Gap between filled and empty levels and substitution energy for a set of point defects in crystals that contain copper

The table lists the gap between filled and empty levels and substitution energy of 8 point defects in crystals that contain copper. All values were calculated with PBE in GPAW.

| crystal | crystal structure | defect | gap between filled and empty levels (eV) | substitution energy (eV) |
|---|---|---|---|---|
| SrCu2O2 | I4_1/amd | Ba-doped, cell of 30 atoms | 1.8 | 0.25 |
| Na3CuO2 | R-3c | Co-doped, cell of 24 atoms | 0.8 | 0.31 |
| Cu3BiS3 | P2_12_12_1 | Se-doped, cell of 28 atoms | 0.6 | 0.14 |
| CuCl | zinc blende | Br-doped, cell of 32 atoms | 0.5 | 0.22 |
| AlCuS2 | I-42d | Zn-doped, cell of 32 atoms | 0.0 | 1.25 |
| GaCuSe2 | I-42d | Zn-doped, cell of 32 atoms | 0.0 | 0.19 |
| RbHfCuN2 | P-4m2 | Pd-doped, cell of 30 atoms | 0.0 | 0.93 |
| Ga2CuAgSe4 | I-4 | Cd-doped, cell of 32 atoms | 0.0 | 0.09 |

The substitution energy and the gap between filled and empty levels showed no clear relation in this table.